We ran MACE-MPA-0 calculations in MACE for 8 crystals of space group Cm. The table shows the resulting density, bulk modulus and Young's modulus.

\begin{tabular}{lrrr}
\hline
crystal & density (g/cm³) & bulk modulus (GPa) & Young's modulus (GPa) \\
\hline
Ta3VN5 & 11.2 & 230 & 259 \\
Ga4InSb2As3 & 5.2 & 51 & 66 \\
Nb3Si4Ge2C5 & 5.6 & 126 & 175 \\
Y2ScNbO7 & 3.9 & 102 & 94 \\
Al2GaIn4BSb8 & 5.2 & 45 & 49 \\
AlIn2As3 & 4.9 & 59 & 63 \\
Zn3Al2GaIn3O12 & 5.7 & 157 & 156 \\
Ni5Pd3B4 & 8.5 & 186 & 166 \\
\hline
\end{tabular}

Ta3VN5 has the highest density in the table, with 11.2 g/cm³. Y2ScNbO7 has the lowest density, with 3.9 g/cm³. Compare the bulk modulus and density columns. Mostly, where the bulk modulus is higher, the density is higher too. Not all crystals follow it. Y2ScNbO7 has a higher bulk modulus than Al2GaIn4BSb8, 102 GPa versus 45 GPa. Its density, however, is lower: 3.9 g/cm³ versus 5.2 g/cm³.